# Crystals of three elements, calculated volume per atom and minimum direct gap

Calculated values (PBEsol, ABINIT 10.8.3) of the volume per atom and minimum direct gap for 13 crystals of three elements follow.

```
crystal          structure  volume per atom (Å³)  minimum direct gap (eV)
ZnBeO2                C2/m                 10.22                      2.4
Al2BP3                P3m1                 17.43                      1.2
Rb2SnCl6             Fm-3m                 28.99                      2.5
Al2GaP3               Imm2                 20.42                      1.8
ZrSiO4            P2_12_12                  9.97                      3.2
CsCdBr3   cubic perovskite                 32.95                      1.1
ScAlN2                 R3m                 12.32                      3.1
HfGeO4                Cmmm                 10.91                      1.6
YAl5N6              P4/mmm                  9.63                      0.5
Li2CN2              I4/mmm                 11.64                      3.7
HfTiO4              P2_1/m                 18.43                      2.8
MgZn2S3                R3m                 20.28                      2.3
Mg3ZnSe4             P-6m2                 23.77                      0.7
```

Volume per atom ranges from 9.63 Å³ for YAl5N6 to 32.95 Å³ for CsCdBr3. No clear link between volume per atom and minimum direct gap appears here. For the 3 crystals that contain nitrogen, the mean volume per atom is 11.20 Å³, against 19.34 Å³ for the others.